### Crystals with the Heusler structure compared by maximum zone-centre phonon frequency without LO shift, lattice parameter a and minimum optical phonon frequency

Each row is one of 10 crystals with the Heusler structure, with its calculated maximum zone-centre phonon frequency without LO shift, lattice parameter a and minimum optical phonon frequency. The method was PBEsol, and the program was VASP 6.6.1.

| crystal | max. phonon at Γ, no LO shift (cm⁻¹) | a (Å) | min. optical phonon at Γ (cm⁻¹) |
|---|---|---|---|
| ScCdAg2 | 205.3 | 6.6498 | 96.4 |
| NbAgRu2 | 202.9 | 6.2246 | 147.8 |
| TiNi2B | 316.7 | 5.4748 | 118.8 |
| Co2NiSn | 248.7 | 5.8453 | 162.0 |
| MnRu2Si | 307.9 | 5.8470 | 212.5 |
| ZnCo2C | 317.9 | 5.3189 | −323.7 |
| LiIn2Bi | 147.0 | 7.4775 | 77.6 |
| MgZnCu2 | 295.9 | 5.9920 | 125.8 |
| Cd2AgAu | 133.3 | 6.6285 | 85.5 |
| Co2NiSi | 325.5 | 5.4872 | 188.3 |

At the top for lattice parameter a stands LiIn2Bi, with 7.4775 Å. At the bottom stands ZnCo2C, with 5.3189 Å. Crystals with a larger lattice parameter a tend to have a lower maximum zone-centre phonon frequency without LO shift. Exceptions exist. Take ScCdAg2: its lattice parameter a, 6.6498 Å, is larger than that of NbAgRu2, 6.2246 Å. Yet its maximum zone-centre phonon frequency without LO shift, 205.3 cm⁻¹, is higher than that of NbAgRu2, 202.9 cm⁻¹. The 3 crystals that contain cobalt have a mean lattice parameter a of 5.5505 Å. The others average 6.3277 Å. A minus sign on a frequency means the frequency is imaginary. The structure is then unstable in this form.